Point defects in crystals that contain oxygen, defect formation energy and maximum shift of a host atom from calculation

For 11 point defects in crystals that contain oxygen, the defect formation energy and maximum shift of a host atom given below were calculated with SevenNet-0+D3(BJ) using SevenNet.

```
crystal     crystal structure                                                                                        defect  defect formation energy (eV)  max. shift of a host atom (Å)
In2CdO4                spinel                                                             In interstitial, cell of 29 atoms                          2.71                          1.554
ZrTiPb2O6                Amm2                                                                  Pb vacancy, cell of 29 atoms                          4.14                          0.879
HfTiO4                     Cm                                                    Hf vacancy (site 2 of 2), cell of 35 atoms                         16.43                          0.801
Ba2HfTiO6               Fm-3m                                                             Ba interstitial, cell of 31 atoms                          9.69                          0.591
LiTaNbAgO6                 C2                                                             Nb interstitial, cell of 31 atoms                          0.71                          0.362
ZrHf3O8                  Pmm2                                                             Zr interstitial, cell of 25 atoms                          5.10                          0.350
YNbO4                    P2_1                                                            Nb-on-Y antisite, cell of 24 atoms                          3.59                          0.303
ScTaO4                   C2/c                                                                  Sc vacancy, cell of 23 atoms                         13.98                          0.272
SnSiO4                   Cmmm  O vacancy (next to 1 Si and 2 Sn), +1.5% biaxial strain in the (001) plane, cell of 23 atoms                          4.38                          0.231
Sr2Ta2O7                Fd-3m                                                    O vacancy (next to 4 Sr), cell of 43 atoms                          4.77                          0.079
HfSnO4                   Cmmm                 Sn-on-Hf antisite, −0.75% biaxial strain in the (001) plane, cell of 24 atoms                          5.58                          0.010
```

Of the crystals listed, the In interstitial in In2CdO4 has the largest maximum shift of a host atom (1.554 Å) and the Sn-on-Hf antisite in HfSnO4 the smallest maximum shift of a host atom (0.010 Å). The table shows no clear relation between maximum shift of a host atom and defect formation energy. Defect energies are for neutral defects, with atoms exchanged with the pure elements.